Data set on sheets that contain tellurium, with ionisation energy, band gap and electron affinity

PBE0@PBE calculations in GPAW 26.7.0 gave the ionisation energy, band gap and electron affinity listed here for 8 sheets that contain tellurium. These calculations used structures relaxed previously with PBE+D3(BJ).

| crystal | form | ionisation energy (eV) | band gap (eV) | electron affinity (eV) |
|---|---|---|---|---|
| GaTe | turned 180°, Te over a hollow | 5.4 | 2.00 | 3.40 |
| Bi3SbTe6 | single layer | 5.8 | 1.96 | 3.83 |
| Bi2Te3 | 2 layers | 5.4 | 1.34 | 4.02 |
| BiSbTeSe2 | turned 180°, Se over Sb | 5.7 | 1.51 | 4.22 |
| WMoTe4 | single layer | 5.2 | 2.31 | 2.93 |
| Bi2TeSe2 | turned 180°, Se over Bi | 6.1 | 1.77 | 4.29 |
| TeI | 2 layers | 6.2 | 2.06 | 4.18 |
| MoTeSe | 4 layers | 4.6 | 1.49 | 3.16 |

In most pairs of crystals, the one with the higher ionisation energy also had the larger electron affinity. Bi3SbTe6 and Bi2Te3 did not fit the tendency. Bi3SbTe6 had the higher ionisation energy, 5.8 eV against 5.4 eV, and still the smaller electron affinity, 3.83 eV against 4.02 eV.